### Formation energy and net spin moment per atom for a set of crystals that contain sodium

This table lists the formation energy and net spin moment per atom of 14 crystals that contain sodium, which I calculated with PBE+U in VASP 6.6.1.

```
crystal,structure,formation energy (eV/atom),net moment per atom (μB)
Na2MnCoO3,P2_12_12_1,-1.61,0.00
Na3MgCo2F9,P4/mmm,-2.84,0.00
Na2Zn2Ni4O7,P4_2nm,-1.31,0.00
NaLa4CoO8,Cmmm,-3.12,0.00
NaCr3Fe2O8,R-3m,-2.06,0.07
Na4ZnNi3F12,Im-3m,-2.60,0.10
Na2LiCrF7,Ima2,-2.92,0.18
Na8MnO6,P6_3cm,-1.61,0.20
Na4VTlO4,Pmmn,-1.67,0.20
NaMnRuO4,P4_322,-1.75,0.29
Na2Ni2Ge2O7,Ama2,-1.83,0.31
KNaCrO3,C2/c,-2.06,0.33
Na3CrO3,P2_13,-1.74,0.43
NaCo3F7,C2/c,-2.42,0.82
```

In this table I see no clear relation between the formation energy and the net spin moment per atom.